I ran LDA calculations in the unnamed plane-wave code for 6 point defects in crystals that contain tellurium, and the table gives the resulting maximum gap near the Fermi level, maximum shift of a host atom and outward shift of the neighbours.

| crystal | crystal structure | defect | max. gap near the Fermi level (eV) | max. shift of a host atom (Å) | mean outward shift of neighbours (Å) |
|---|---|---|---|---|---|
| YBiTeO2 | I4mm | Y vacancy, cell of 24 atoms | 1.2 | 0.1 | 0.137 |
| Zn2CdHg2Te5 | Cm | Te vacancy (next to 2 Hg and 2 Zn), cell of 29 atoms | 0.8 | 0.9 | −0.186 |
| Zn3BeCd4Te8 | Pm | Zn vacancy (site 1 of 3), cell of 31 atoms | 1.0 | 0.4 | −0.171 |
| Bi3Sb3Te5Se4 | – | Se-on-Te antisite (site 5 of 5), sheet, cell of 30 atoms | 0.6 | 0.0 | −0.025 |
| ZnCd3Te4 | P-43m | Cd-on-Zn antisite, cell of 32 atoms | 0.7 | 0.1 | 0.147 |
| Mg3Cd5Te6Se2 | R3m | Se vacancy (next to 4 Cd), cell of 47 atoms | 0.9 | 0.8 | −0.041 |

The Te vacancy in Zn2CdHg2Te5 had the largest maximum shift of a host atom in the table (0.9 Å), and the Se-on-Te antisite in Bi3Sb3Te5Se4 had the smallest maximum shift of a host atom (0.0 Å). There was a general tendency for a larger outward shift of the neighbours to go with a smaller maximum shift of a host atom. One exception was the Cd-on-Zn antisite in ZnCd3Te4: its outward shift of the neighbours was larger than that of the Se-on-Te antisite in Bi3Sb3Te5Se4 (0.147 Å against −0.025 Å), yet its maximum shift of a host atom was larger (0.1 Å against 0.0 Å).